In this table, 8 crystals of space group Fm-3m appear with their elastic constant C11, transverse speed of sound and mean nearest-neighbour distance. None of the numbers were measured. All were calculated with GFN1-xTB in tblite 0.8.0.

| crystal | C11 (GPa) | transverse speed of sound (km/s) | mean nearest-neighbour distance (Å) |
|---|---|---|---|
| Pt7Sn | 235.1 | 0.8 | 2.866 |
| AlPd7 | 155.6 | 1.4 | 2.793 |
| Ir7Sb | 362.9 | 2.5 | 2.715 |
| Ir7W | 373.4 | 2.5 | 2.784 |
| TiIr7 | 331.7 | 2.6 | 2.765 |
| Rh7W | 328.1 | 2.8 | 2.732 |
| Rh7Sn | 311.0 | 2.9 | 2.702 |
| TiRh7 | 288.9 | 3.0 | 2.716 |

Crystals with a higher transverse speed of sound mostly have a smaller mean nearest-neighbour distance, though not every pair follows this. Not every pair follows this. Rh7W has a higher transverse speed of sound than Ir7Sb, 2.8 km/s against 2.5 km/s, yet its mean nearest-neighbour distance is larger: 2.732 Å against 2.715 Å. Of all entries, Pt7Sn has the largest mean nearest-neighbour distance (2.866 Å) and Rh7Sn the smallest (2.702 Å).